The table below gives the electron affinity, ionisation energy and band gap of 10 films with (110) faces, calculated with HSE06@PBE in GPAW. Before these calculations, the crystal structures were relaxed with PBEsol.

| crystal | crystal structure | film | electron affinity (eV) | ionisation energy (eV) | band gap (eV) |
|---|---|---|---|---|---|
| Cs2SiF6(110) | Fm-3m | 6.3 Å | 1.166 | 9.7 | 8.5 |
| HfSiO4(110) | I4_1/amd | 7.0 Å | 3.051 | 9.1 | 6.1 |
| Li2S(110) | antifluorite | 16.0 Å | 1.657 | 6.1 | 4.4 |
| Rb3I2Br(110) | P4/mmm | 9.1 Å | 1.463 | 5.7 | 4.2 |
| HfNF(110) | half-Heusler | 5.4 Å | 1.679 | 5.7 | 4.0 |
| K2HgO2(110) | I4/mmm | 8.3 Å | 1.658 | 5.5 | 3.8 |
| CsTlICl(110) | P4mm | 17.1 Å | 1.941 | 5.3 | 3.3 |
| Mg3ZnO4(110) | – | 12 Å, Zn at the surface | 4.202 | 7.1 | 2.9 |
| LiAgTe(110) | half-Heusler | 9.2 Å | 2.832 | 4.8 | 2.0 |
| AlGa2Sb3(110) | C222_1 | 11.6 Å | 3.892 | 4.8 | 0.9 |

The band gaps and ionisation energies broadly rise together: crystals with a larger band gap mostly show a higher ionisation energy. The tendency does not hold for Rb3I2Br(110) and Mg3ZnO4(110). Here the crystal with the larger band gap, Rb3I2Br(110) (4.2 eV against 2.9 eV), has the lower ionisation energy (5.7 eV against 7.1 eV). The values of band gap span the interval between AlGa2Sb3(110), with 0.9 eV, and Cs2SiF6(110), with 8.5 eV.